**Computed mean nearest-neighbour distance, Debye temperature, density and maximum zone-centre phonon frequency without LO shift across crystals of space group Pm**

Here are 12 crystals of space group Pm, with their mean nearest-neighbour distance, Debye temperature, density and maximum zone-centre phonon frequency without LO shift as calculated with PET-MAD-S 1.6 using UPET 0.3.1.

```
crystal        mean nearest-neighbour distance (Å)  elastic Debye temperature (K)  density (g/cm³)  max. phonon at Γ, no LO shift (cm⁻¹)
HfSiC2                                        1.95                          496.4            7.719                                899.54
GaAl3N4                                       1.89                          827.3            4.025                                741.78
NbV2CN2                                       1.96                          745.0            6.270                                712.44
Al5Ga2InAs6N2                                 2.21                          398.3            4.583                                658.16
Si6Ge3Sn7                                     2.53                          277.7            4.697                                442.63
Cu6MoSnS8                                     2.28                          290.4            4.712                                405.90
W2Mo2Si5Ge3                                   2.59                          568.9            9.110                                405.65
Al4SbAs2P                                     2.45                          374.0            3.579                                396.82
NbAl3Cu3Mo                                    2.62                          428.0            6.739                                372.77
GaAuAsP                                       2.38                          200.4            7.078                                362.39
CsRbGe2Cl6                                    2.55                          128.8            2.900                                315.27
Nb4W3Mo                                       2.77                          292.9           12.489                                204.67
```

- Where the maximum zone-centre phonon frequency without LO shift is higher, the Debye temperature is mostly higher too.
- Si6Ge3Sn7 and NbAl3Cu3Mo go against this tendency. Si6Ge3Sn7 has the higher maximum zone-centre phonon frequency without LO shift (442.63 cm⁻¹ against 372.77 cm⁻¹), yet its Debye temperature is lower than that of NbAl3Cu3Mo: 277.7 K compared with 428.0 K.
- GaAl3N4 tops the list for Debye temperature with 827.3 K, while CsRbGe2Cl6 comes last with 128.8 K.

Not every crystal listed here is guaranteed to be makeable. Calculations of this kind cannot settle that, and some exist only on paper.